## Table of band gaps for crystals that contain sulfur

The following table contains calculated values: the band gaps of 7 crystals that contain sulfur, obtained with HSE06 in VASP. The calculations use structures that had previously been relaxed with PBEsol. Of the quantities listed, only the mean atomic mass is obtained from the formula rather than from the calculations.

\begin{tabular}{lrr}
\hline
crystal & band gap (eV) & mean atomic mass (u) \\
\hline
Sr3PbS4 (Pm-3m) & 1.84 & 75 \\
WS3 (ReO3 type) & 0.00 & 70 \\
Cd2PbS3 (Cc) & 2.65 & 88 \\
RuSbS (P2\_1/c) & 1.69 & 85 \\
ZnHgSnSe3S (P1) & 1.71 & 93 \\
HgS (rock salt) & 0.00 & 116 \\
Sn3TeSe4S (Cm) & 0.95 & 92 \\
\hline
\end{tabular}

Sorting the crystals by mean atomic mass gives no recognizable order in the band gap.